Calculated refractive index, minimum direct gap and birefringence for crystals of three elements

We now look at 13 crystals of three elements. Their refractive index, minimum direct gap and birefringence, as given below, come from r2SCAN+D3(BJ)-ATM calculations carried out in the unnamed code. The mean atomic mass is simply worked out from the formula, so it is not a result of the calculations.

```
crystal,mean atomic mass (u),long-wavelength refractive index,minimum direct gap (eV),"birefringence, extraordinary less ordinary index"
HfSnO4 (F-43m),60.2,1.5,4.461,0.000
BaZrO3 (cubic perovskite),55.3,2.1,3.968,0.000
BaSrTe2 (R-3m),120.0,2.3,2.546,0.006
CaTiO3 (P4mm),27.2,2.2,3.287,-0.103
Cs2SeBr6 (Fm-3m),91.6,2.0,2.332,0.000
ZnGa2O4 (spinel),38.4,2.0,3.457,0.000
KTaO3 (cubic perovskite),53.6,2.2,3.275,0.000
HfTiO4 (I4_1md),48.4,2.4,2.941,0.153
BaZrO3 (I4/mcm),55.3,2.1,3.763,0.002
CsTaO3 (cubic perovskite),72.4,2.4,2.271,0.000
CdH2O2 (P-3m1),29.3,1.8,2.667,-0.154
SrTiO3 (P4mm),36.7,2.4,2.706,-0.027
CaCO3 (R-3c),20.0,1.6,5.917,-0.172
```

The highest birefringence in the table belongs to HfTiO4 (0.153). The lowest birefringence belongs to CaCO3 (-0.172). There is a general tendency for the mean atomic mass to be higher in crystals whose birefringence is higher. An exception appears with HfTiO4 and Cs2SeBr6. The mean atomic mass of HfTiO4 is lower (48.4 u, against 91.6 u for Cs2SeBr6), even though HfTiO4 has the higher birefringence (0.153, against 0.000).